### Calculated band gaps of crystals that contain cadmium

For 9 crystals that contain cadmium, the band gaps were computed at the PBE level with FLEUR. The results are collected in the table. Structural relaxation was carried out in advance with PBEsol. Mean atomic masses are obtained from the formulas alone and were not calculated.

| crystal | structure | band gap (eV) | mean atomic mass (u) |
|---|---|---|---|
| CdZnS2 | P-6m2 | 0.64 | 60.5 |
| MnCdTe2 | Pmmm | 0.00 | 105.6 |
| CsCdF3 | cubic perovskite | 3.41 | 60.5 |
| CdAuSi | Fmmm | 0.00 | 112.5 |
| Cd2HgS3 | Imm2 | 0.58 | 86.9 |
| CdSnS2 | R-3m | 0.23 | 73.8 |
| LiCdAg2 | P4/mmm | 0.00 | 83.8 |
| Cd4TeSe3 | P3m1 | 0.19 | 101.8 |
| SrHfCd4Sb4 | P2/m | 0.00 | 120.3 |

Where the mean atomic mass is higher, the band gap is, as a rule, smaller. Against this trend, the band gap of Cd4TeSe3 (0.19 eV) is larger than that of LiCdAg2 (0.00 eV), even though the mean atomic mass of Cd4TeSe3 (101.8 u) is higher than that of LiCdAg2 (83.8 u).